Minimum direct gaps of crystals of three elements

Listed are 6 crystals of three elements together with their minimum direct gaps. The values were calculated in VASP with M08-SO. The crystal structures had been relaxed with r2SCAN before these calculations were performed. The mean atomic mass is included for reference. It is derived from the composition, not calculated.

```
crystal   structure  mean atomic mass (u)  minimum direct gap (eV)
LiYO2      P6_3/mmc                  32.0                      6.9
YCuO2      P6_3/mmc                  46.1                      6.8
YAuO2      P6_3/mmc                  79.5                      6.0
Sn3Te2Se      P-3m1                 115.1                      1.9
Pb3Te2Se      P-3m1                 159.3                      2.7
YAgO2      P6_3/mmc                  57.2                      6.8
```

Among the crystals listed, LiYO2 has the largest minimum direct gap, at 6.9 eV, and Sn3Te2Se the smallest, at 1.9 eV. The mean atomic mass and the minimum direct gap tend to move in opposite directions: where the mean atomic mass is higher, the minimum direct gap is mostly smaller. One departure from this pattern concerns Pb3Te2Se and Sn3Te2Se. The mean atomic mass of Pb3Te2Se is higher (159.3 u against 115.1 u), while its minimum direct gap is larger (2.7 eV against 1.9 eV).